### Crystals of space group Cm: volume per atom and minimum direct gap

The table below lists the volume per atom and minimum direct gap of 6 crystals of space group Cm, all calculated with PBEsol in SIESTA.

| crystal | volume per atom (Å³) | minimum direct gap (eV) |
|---|---|---|
| ScAl3B2N6 | 10.147 | 1.6 |
| MgZnSi2O6 | 10.130 | 3.5 |
| MgZnGe2O6 | 11.075 | 1.7 |
| Mn2CuBiSe4 | 24.345 | 0.8 |
| MgZnSn2O6 | 12.126 | 1.4 |
| Na3Cu5O4 | 13.736 | 0.8 |

In the series MgZnSi2O6 3.5 eV, MgZnGe2O6 1.7 eV, MgZnSn2O6 1.4 eV, only one element changes, moving down a group of the periodic table, and the minimum direct gap falls at every step. The minimum direct gap and the volume per atom are broadly linked in an inverse way, in that crystals with a larger minimum direct gap mostly show a smaller volume per atom.

One exception is MgZnGe2O6. Its minimum direct gap of 1.7 eV is larger than the 1.6 eV of ScAl3B2N6, but its volume per atom, at 11.075 Å³, is larger than that of ScAl3B2N6, at 10.147 Å³. Of the crystals in the table, 3 contain zinc. Their mean minimum direct gap is 2.2 eV, against 1.1 eV for the others.